## Crystals of space group P2/m that contain nitrogen: lattice parameter b and density

Listed in this table are 16 crystals of space group P2/m that contain nitrogen, together with their lattice parameter b and density. All values were calculated with PET-OMat-S using UPET 0.3.1.

| crystal | b (Å) | density (g/cm³) |
|---|---|---|
| Y4Sc3GaN8 | 3.312 | 5.4 |
| Sc6AlInN8 | 3.189 | 4.8 |
| ScInN2 | 3.275 | 6.3 |
| Zr6HfTiN8 | 3.218 | 7.8 |
| Y4Sc3InN8 | 3.360 | 5.6 |
| ZrHfNb2N4 | 3.201 | 9.3 |
| Y3Sc2AlN6 | 3.290 | 5.1 |
| ZrHfN2 | 3.223 | 10.4 |
| Ti8CN3 | 3.062 | 4.8 |
| Hf2TiN3 | 3.157 | 11.2 |
| GaAlN2 | 3.146 | 4.3 |
| HfTiTaNbN4 | 3.137 | 10.7 |
| Zr2Hf3TiN6 | 3.197 | 10.2 |
| HfTi2TaN4 | 3.101 | 10.2 |
| NaScZn4N4 | 3.393 | 5.4 |
| Y4Sc3AlN8 | 3.302 | 5.1 |

The lattice parameter b ranges from 3.062 Å for Ti8CN3 to 3.393 Å for NaScZn4N4. No clear relation between the lattice parameter b and the density can be discerned in this table. Taking separately the 7 crystals that contain scandium, one obtains a mean lattice parameter b of 3.303 Å. The remaining crystals give 3.160 Å.

Calculations of this kind do not show whether all of these crystals can be made, and some of them exist only on paper.